## Maximum zone-centre phonon frequency without LO shift, volume per atom and minimum optical phonon frequency of crystals of space group P3m1

The table lists maximum zone-centre phonon frequency without LO shift, volume per atom and minimum optical phonon frequency for 6 crystals of space group P3m1, all calculated at the PBEsol level with VASP 6.6.1.

| crystal | max. phonon at Γ, no LO shift (cm⁻¹) | volume per atom (Å³) | min. optical phonon at Γ (cm⁻¹) |
|---|---|---|---|
| Sr2SbCl | 177.9 | 38.53 | 76.29 |
| MgCd5Te6 | 261.2 | 34.11 | 16.18 |
| BiSbTe | 151.6 | 32.40 | 27.56 |
| Al2BiAs | 348.2 | 27.13 | 41.34 |
| TaSi3C4 | 832.0 | 11.31 | 83.18 |
| TiMoCN | 656.2 | 10.02 | 192.85 |

At 832.0 cm⁻¹, the maximum zone-centre phonon frequency without LO shift of TaSi3C4 is the highest in the set, while BiSbTe sits at the bottom with 151.6 cm⁻¹. Crystals with a larger volume per atom mostly have a lower maximum zone-centre phonon frequency without LO shift, though not in every case. Not every pair fits. Sr2SbCl has 38.53 Å³ for the volume per atom and BiSbTe has 32.40 Å³, but the maximum zone-centre phonon frequency without LO shift of Sr2SbCl (177.9 cm⁻¹) is higher than that of BiSbTe (151.6 cm⁻¹).